For this part of the report we calculated the defect formation energy, maximum shift of a host atom, outward shift of the neighbours and gap between filled and empty levels of 9 point defects in crystals that contain sulfur using PBE+D3(BJ) in VASP, and the results are collected in the table.

| crystal | crystal structure | defect | defect formation energy (eV) | max. shift of a host atom (Å) | mean outward shift of neighbours (Å) | gap between filled and empty levels (eV) |
|---|---|---|---|---|---|---|
| W2Se3S | Pmn2_1 | S-on-W antisite (next to 6 Se), cell of 24 atoms | 4.6 | 0.553 | 0.150 | 0.000 |
| WTeS | P-6m2 | Te-on-W antisite (next to 6 S), cell of 24 atoms | 4.5 | 0.144 | 0.138 | 0.000 |
| Mo2Te2SeS | P3m1 | S vacancy, cell of 23 atoms | 3.8 | 0.100 | -0.001 | 0.000 |
| Mo2TeSeS2 | P3m1 | S-on-Se antisite, −3% biaxial strain in the (0001) plane, cell of 24 atoms | -0.5 | 0.019 | -0.019 | 0.545 |
| Sn2Se3S | P3m1 | S-on-Se antisite (site 1 of 3), cell of 24 atoms | -0.3 | 0.033 | -0.021 | 0.610 |
| Sn2SeS3 | C2/m | S-on-Sn antisite (site 3 of 3), cell of 24 atoms | 2.8 | 0.353 | -0.032 | 0.709 |
| HfSnSe2S2 | P3m1 | Se vacancy (next to 3 Sn), −3.6% biaxial strain in the (0001) plane, cell of 23 atoms | 1.2 | 0.645 | -0.055 | 0.187 |
| HfSeS | P3m1 | Hf vacancy (next to 6 Se), cell of 35 atoms | 7.0 | 0.091 | -0.068 | 0.000 |
| PtSnSe2S2 | P3m1 | Se vacancy (next to 3 Sn), cell of 23 atoms | 1.3 | 1.306 | -0.147 | 0.507 |

Crystals with a higher defect formation energy mostly have a smaller gap between filled and empty levels. One case that goes against this is the S-on-Sn antisite in Sn2SeS3 compared with the S-on-Se antisite in Mo2TeSeS2. With a defect formation energy of 2.8 eV against -0.5 eV, the S-on-Sn antisite in Sn2SeS3 has the higher defect formation energy, but its gap between filled and empty levels of 0.709 eV is larger than the 0.545 eV of the S-on-Se antisite in Mo2TeSeS2. For the 4 crystals in the table that contain tin, the mean gap between filled and empty levels comes to 0.503 eV. For all the others it is 0.109 eV.